10 crystals that contain titanium with their formation energy, mean nearest-neighbour distance and density of states near the Fermi level, calculated with r2SCAN in VASP 6.6.1.

| crystal | formation energy (eV/atom) | mean nearest-neighbour distance (Å) | DOS within 0.2 eV of the Fermi level (states/eV per atom) |
|---|---|---|---|
| TiW7 (Cmmm) | -0.02 | 2.7393 | 0.52 |
| TiMo (R-3m) | 0.20 | 2.6793 | 1.14 |
| Ti3MoSi2Ge2 (Pmm2) | -0.37 | 2.6353 | 0.46 |
| Ti3WSi2Ge2 (Pmm2) | -0.32 | 2.6347 | 0.45 |
| TiMoSi (half-Heusler) | 0.33 | 2.5798 | 0.84 |
| TiTaVGe3 (Imm2) | -0.14 | 2.5393 | 0.74 |
| TiNiSiGe (Pmn2_1) | -0.39 | 2.4147 | 0.28 |
| ZrTi2C3 (Immm) | -0.98 | 2.1973 | 0.13 |
| SrLaTi2O6 (I-42m) | -3.56 | 2.0973 | 0.29 |
| TiH2 (I4/mmm) | -0.55 | 1.9100 | 0.32 |

Density of states near the Fermi level is highest for TiMo (1.14 states/eV per atom) and lowest for ZrTi2C3 (0.13 states/eV per atom). Formation energy and density of states near the Fermi level tend to rise together in this table. For TiW7 the formation energy is higher than for TiTaVGe3 (-0.02 eV/atom, -0.14 eV/atom), but the density of states near the Fermi level is lower (0.52 states/eV per atom, 0.74 states/eV per atom). 3 crystals contain molybdenum. Their mean density of states near the Fermi level is 0.81 states/eV per atom, that of the others 0.39 states/eV per atom.